**Calculated density and volume per atom of crystals of space group Pm**

For 15 crystals of space group Pm, the table gives the density and volume per atom as calculated with PBE in GPAW. The mean atomic mass is not a result of the calculations but follows directly from the formula.

| crystal | density (g/cm³) | mean atomic mass (u) | volume per atom (Å³) |
|---|---|---|---|
| AlInB2N4 | 4.352 | 27.43 | 10.5 |
| ZrTiMoN3 | 7.204 | 46.18 | 10.6 |
| TiNi3Si3Ge | 5.822 | 47.60 | 13.6 |
| Si5Ge2Sn | 3.658 | 50.55 | 22.9 |
| Be2Ge2As3P | 4.395 | 52.38 | 19.8 |
| CoNi3Si2Ge2 | 7.028 | 54.56 | 12.9 |
| LiSbSeS | 4.228 | 59.93 | 23.5 |
| TaNb4C2N3 | 9.242 | 61.86 | 11.1 |
| Si5Sn3 | 4.008 | 62.07 | 25.7 |
| Mn3ZnSe3S | 4.240 | 62.40 | 24.4 |
| HfWO5 | 7.475 | 63.19 | 14.0 |
| GaInTeS | 4.602 | 86.05 | 31.1 |
| In3SbAs2 | 5.404 | 102.68 | 31.6 |
| Cd3HgSe4 | 5.927 | 106.71 | 29.9 |
| Cd3HgTe4 | 6.026 | 131.03 | 36.1 |

- On the whole, a higher mean atomic mass goes with a larger volume per atom.
- The tendency does not hold for TaNb4C2N3 and Si5Ge2Sn. Although TaNb4C2N3 has a higher mean atomic mass (61.86 u, compared with 50.55 u), its volume per atom is smaller: 11.1 Å³ against 22.9 Å³.
- The mean volume per atom is 10.7 Å³ for the 3 crystals that contain nitrogen and 23.8 Å³ for the others.